Here are 12 crystals that contain magnesium with their effective electron mass and band gap. Every value was computed with HSE06, and the runs were done in VASP 6.6.1. Not every crystal here is known to be makeable. Calculations of this kind can't settle that, and some exist only on paper.

| crystal | structure | electron mass (mₑ) | band gap (eV) |
|---|---|---|---|
| Mg2ScCuS4 | I-42m | 0.9 | 3.2 |
| MgGeS3 | R-3 | 0.5 | 1.9 |
| CaMg2S3 | P-3m1 | 0.5 | 3.9 |
| CaMg2AsP | P3m1 | 0.4 | 2.0 |
| MgAlNO | Pmc2_1 | 0.3 | 4.2 |
| MgGeN2 | I-42d | 0.3 | 4.1 |
| Mg2GaAgS4 | I-42m | 0.2 | 3.3 |
| MgZnS2 | P3m1 | 0.2 | 3.6 |
| MgCdS2 | P3m1 | 0.2 | 3.0 |
| MgZn2CdS4 | I-42m | 0.2 | 3.2 |
| MgSiSbAs | I2_12_12_1 | 0.2 | 1.3 |
| Mg3CdSe4 | P-43m | 0.2 | 3.0 |

We see no clear connection between the band gap and the effective electron mass across these crystals. The largest band gap belongs to MgAlNO and the smallest band gap to MgSiSbAs, with 4.2 eV and 1.3 eV respectively.